Calculated minimum direct gap and formation energy for crystals that contain oxygen

Listed are 17 crystals that contain oxygen with their minimum direct gap and formation energy, as calculated in the unnamed code with PBEsol.

```json
[
  {"crystal": "ThO2", "structure": "fluorite", "minimum direct gap (eV)": 4.48, "formation energy (eV/atom)": -3.969},
  {"crystal": "TiSi3O8", "structure": "P3m1", "minimum direct gap (eV)": 4.42, "formation energy (eV/atom)": -2.865},
  {"crystal": "YGaO3", "structure": "R-3c", "minimum direct gap (eV)": 4.10, "formation energy (eV/atom)": -2.750},
  {"crystal": "YScTa2O8", "structure": "Cm", "minimum direct gap (eV)": 3.89, "formation energy (eV/atom)": -3.193},
  {"crystal": "Mg4ZnO5", "structure": "C2/m", "minimum direct gap (eV)": 3.86, "formation energy (eV/atom)": -2.490},
  {"crystal": "Ba2LaTaO6", "structure": "C2/m", "minimum direct gap (eV)": 3.75, "formation energy (eV/atom)": -3.170},
  {"crystal": "Zr2TiGeO8", "structure": "I-4", "minimum direct gap (eV)": 3.47, "formation energy (eV/atom)": -2.988},
  {"crystal": "BaZr2PbO6", "structure": "I-42m", "minimum direct gap (eV)": 3.42, "formation energy (eV/atom)": -2.948},
  {"crystal": "YAlGa2O6", "structure": "Cm", "minimum direct gap (eV)": 2.98, "formation energy (eV/atom)": -2.555},
  {"crystal": "TaNbO5", "structure": "P1", "minimum direct gap (eV)": 2.80, "formation energy (eV/atom)": -2.755},
  {"crystal": "ScAl2SbO6", "structure": "R3", "minimum direct gap (eV)": 2.79, "formation energy (eV/atom)": -2.675},
  {"crystal": "ZnTe2O5", "structure": "Pbcn", "minimum direct gap (eV)": 2.30, "formation energy (eV/atom)": -1.159},
  {"crystal": "YNbPb2O6", "structure": "Fm-3m", "minimum direct gap (eV)": 2.22, "formation energy (eV/atom)": -2.278},
  {"crystal": "Li2NbBiO6", "structure": "R3", "minimum direct gap (eV)": 1.69, "formation energy (eV/atom)": -1.878},
  {"crystal": "Rb2Ag2SiGeO6", "structure": "C2", "minimum direct gap (eV)": 1.54, "formation energy (eV/atom)": -1.550},
  {"crystal": "KYPdO3", "structure": "Imm2", "minimum direct gap (eV)": 0.90, "formation energy (eV/atom)": -1.933},
  {"crystal": "Zn3CdO4", "structure": "Pm", "minimum direct gap (eV)": 0.27, "formation energy (eV/atom)": -1.332}
]
```

In formation energy, the table spanned -3.969 eV/atom (ThO2) to -1.159 eV/atom (ZnTe2O5). A tendency showed between minimum direct gap and formation energy: as one rose, the other mostly fell. Against this tendency, YGaO3 had a larger minimum direct gap than Zr2TiGeO8 (4.10 eV and 3.47 eV) but a higher formation energy (-2.750 eV/atom and -2.988 eV/atom). Crystals that contain zinc, 3 in all, averaged -1.660 eV/atom in formation energy, against -2.679 eV/atom for the remaining ones.